**Calculated surface energy and band gap for films with (001) faces that contain oxygen**

Each row below is one of 9 films with (001) faces that contain oxygen, with its surface energy and band gap as calculated by GPAW 26.7.0 using PBE.

| crystal | crystal structure | film | surface energy (J/m²) | band gap (eV) |
|---|---|---|---|---|
| HfO2(001) | rutile | 4.8 Å | 2.25 | 2.52 |
| MgTa2O6(001) | P4_2/mnm | 13.9 Å | 1.98 | 2.78 |
| WO2(001) | rutile | 4.1 Å | 1.73 | 0.00 |
| CaSnO3(001) | Pnma | 11.2 Å | 1.14 | 1.44 |
| ZrSO(001) | P2_13 | 5.7 Å | 1.07 | 2.33 |
| ZrTiO4(001) | P2/c | 7.7 Å | 0.97 | 2.47 |
| TiWO4(001) | P2/c | 4.9 Å | 0.71 | 0.95 |
| ZnO(001) | rock salt | 4.3 Å | 0.59 | 0.77 |
| Ba2HfO4(001) | I4/mmm | 6.8 Å | 0.50 | 2.53 |

The band gap spans from 0.00 eV for WO2(001) up to 2.78 eV for MgTa2O6(001). For these crystals, surface energy and band gap vary largely independently of each other.